**Results for crystals of space group I4/mmm that contain oxygen: volume per atom and lattice parameter c**

The table lists the volume per atom and lattice parameter c of 8 crystals of space group I4/mmm that contain oxygen, which we calculate with HISS in the unnamed code.

```
crystal  volume per atom (Å³)    c (Å)
Bi2SeO2                18.153  12.1925
Ba2GeO4                14.547  13.0048
La2NiO4                13.319  12.4814
SiPb2O4                13.001  13.5668
Y2NiO4                 11.792  11.7091
Sr2SiO4                11.788  12.1894
Lu2NiO4                11.466  11.5018
Cd2SiO4                10.244  11.6464
```

The volume per atom spans from 10.244 Å³ for Cd2SiO4 to 18.153 Å³ for Bi2SeO2. Crystals with a larger volume per atom mostly have a larger lattice parameter c as well. Bi2SeO2 departs from this tendency. Its volume per atom is larger than that of SiPb2O4 (18.153 Å³ against 13.001 Å³), but its lattice parameter c is smaller (12.1925 Å against 13.5668 Å). For the 3 crystals that contain silicon, the mean volume per atom is 11.678 Å³, compared with 13.855 Å³ for the rest.